Below are calculated values of the work function and density of states near the Fermi level for 8 films that contain rhodium, obtained with r2SCAN in GPAW 26.7.0. All structures were relaxed with PBE before these calculations.

| crystal | crystal structure | film | work function (eV) | DOS within 0.2 eV of the Fermi level (states/eV per atom) |
|---|---|---|---|---|
| ZrAlRh2(110) | – | 8 Å, Zr at the surface | 4.1 | 0.574 |
| SrRh2Ge2(101) | I4/mmm | 7.9 Å | 4.3 | 0.662 |
| Rh3Ge2Sb(100) | – | 9 Å, Sb at the surface | 4.5 | 0.667 |
| Al5Co2Rh3(100) | C2/m | 6.0 Å | 4.5 | 0.548 |
| HfRh3(111) | Cu3Au type | 9.1 Å | 4.6 | 0.940 |
| RhGe(001) | Pnma | 13.0 Å | 4.6 | 0.453 |
| AlRh(110) | – | 8 Å, Al at the surface | 4.8 | 0.397 |
| Pt3Rh2(001) | – | 10 Å, Rh at the surface | 5.1 | 1.952 |

Within this table, the density of states near the Fermi level and the work function show no clear relation to each other. The highest density of states near the Fermi level in the table belongs to Pt3Rh2(001), at 1.952 states/eV per atom, while AlRh(110) has the lowest, at 0.397 states/eV per atom. For the 3 crystals that contain aluminium, the mean density of states near the Fermi level comes to 0.506 states/eV per atom, and for the rest it comes to 0.935 states/eV per atom.